Here are the mean nearest-neighbour distance, band gap and ionisation energy of 10 films that contain selenium. None of these values is taken from experiment: each comes from my own PBE calculation in the unnamed code.

```json
[
  {"crystal": "Cd6TeSe2S3(10-10)", "crystal structure": "P31m", "film": "13.0 Å", "mean nearest-neighbour distance (Å)": 2.57, "band gap (eV)": 1.3, "ionisation energy (eV)": 5.68},
  {"crystal": "Sn4PbTe4Se(100)", "crystal structure": "I4mm", "film": "9.0 Å", "mean nearest-neighbour distance (Å)": 2.97, "band gap (eV)": 0.6, "ionisation energy (eV)": 4.58},
  {"crystal": "SnSe2(110)", "crystal structure": "I-42d", "film": "13.4 Å", "mean nearest-neighbour distance (Å)": 2.52, "band gap (eV)": 1.2, "ionisation energy (eV)": 6.11},
  {"crystal": "CdHg2Te2Se(11-20)", "crystal structure": "P3m1", "film": "4.6 Å", "mean nearest-neighbour distance (Å)": 2.71, "band gap (eV)": 1.5, "ionisation energy (eV)": 5.27},
  {"crystal": "AlCuSe2(110)", "crystal structure": "I-42d", "film": "6.0 Å", "mean nearest-neighbour distance (Å)": 2.38, "band gap (eV)": 0.8, "ionisation energy (eV)": 5.49},
  {"crystal": "Mg3HgSeS3(11-20)", "crystal structure": "P3m1", "film": "6.2 Å", "mean nearest-neighbour distance (Å)": 2.44, "band gap (eV)": 2.1, "ionisation energy (eV)": 5.89},
  {"crystal": "MgZnSe2(11-20)", "crystal structure": "P3m1", "film": "6.2 Å", "mean nearest-neighbour distance (Å)": 2.46, "band gap (eV)": 2.5, "ionisation energy (eV)": 5.96},
  {"crystal": "Pb3Se2S(001)", "crystal structure": "Immm", "film": "13.0 Å", "mean nearest-neighbour distance (Å)": 2.87, "band gap (eV)": 1.0, "ionisation energy (eV)": 4.71},
  {"crystal": "PtTeSe(11-20)", "crystal structure": "P3m1", "film": "3.9 Å", "mean nearest-neighbour distance (Å)": 2.52, "band gap (eV)": 0.5, "ionisation energy (eV)": 4.69},
  {"crystal": "Zn2Hg2TeSe2S(11-20)", "crystal structure": "R3m", "film": "10.7 Å", "mean nearest-neighbour distance (Å)": 2.49, "band gap (eV)": 0.8, "ionisation energy (eV)": 5.41}
]
```

Crystals with a larger band gap mostly have a higher ionisation energy as well. Not every pair follows this. For CdHg2Te2Se(11-20) the band gap is 1.5 eV and for SnSe2(110) it is 1.2 eV, so CdHg2Te2Se(11-20) has the larger band gap, yet the ionisation energy of CdHg2Te2Se(11-20), 5.27 eV, is lower than that of SnSe2(110), 6.11 eV. The band gap ranges from 0.5 eV for PtTeSe(11-20) up to 2.5 eV for MgZnSe2(11-20). Averaged over the 5 crystals that contain tellurium, the band gap is 0.9 eV. The remaining crystals average 1.5 eV.